Using VASP 6.6.1 at the PBE level, we obtained the volume per atom and density of 17 crystals of space group P-4m2, as listed below. The mean atomic mass is not a calculated quantity but follows directly from the chemical formula.

| crystal | volume per atom (Å³) | density (g/cm³) | mean atomic mass (u) |
|---|---|---|---|
| InBBi2 | 29.9 | 7.542 | 135.9 |
| AlBBi2 | 27.1 | 6.987 | 113.9 |
| Lu3F2 | 19.9 | 9.371 | 112.6 |
| AsTe2 | 31.4 | 5.816 | 110.0 |
| Cd2S | 26.0 | 5.467 | 85.6 |
| GaInAs2 | 26.6 | 5.217 | 83.6 |
| GaIn3P4 | 25.0 | 4.471 | 67.3 |
| Ti3As4 | 25.6 | 4.116 | 63.3 |
| CdZnS2 | 23.1 | 4.344 | 60.5 |
| Zn2SeS | 21.9 | 4.592 | 60.4 |
| SbAsF2 | 18.0 | 5.400 | 58.7 |
| Zn2SbO3 | 14.0 | 5.928 | 50.1 |
| Ca7Y | 40.9 | 1.877 | 46.2 |
| ZrSnO4 | 11.8 | 6.414 | 45.7 |
| K2Ca3Cl | 45.0 | 1.438 | 39.0 |
| Al5P2 | 20.7 | 2.253 | 28.1 |
| Mg2ZnO3 | 11.3 | 3.950 | 27.0 |

Crystals with a higher mean atomic mass tend to have a higher density as well. Exceptions do occur. GaIn3P4 has a higher mean atomic mass than ZrSnO4 (67.3 u against 45.7 u), yet its density is lower (4.471 g/cm³ against 6.414 g/cm³). Although its atoms are heavier, GaIn3P4 is the less dense of the two because they take up more room: 25.0 Å³ per atom against 11.8 Å³ for ZrSnO4. Since density is mean atomic mass over volume per atom, the larger volume outweighs the higher mass. Likewise, GaInAs2 shows a higher mean atomic mass than Zn2SbO3 (83.6 u and 50.1 u, respectively) but a density that is lower (5.217 g/cm³ against 5.928 g/cm³). GaInAs2 is less dense than Zn2SbO3 even though its atoms are heavier on average. The reason is the volume per atom, 26.6 Å³ for GaInAs2 against 14.0 Å³ for Zn2SbO3, which enters the density as the divisor of the mean atomic mass.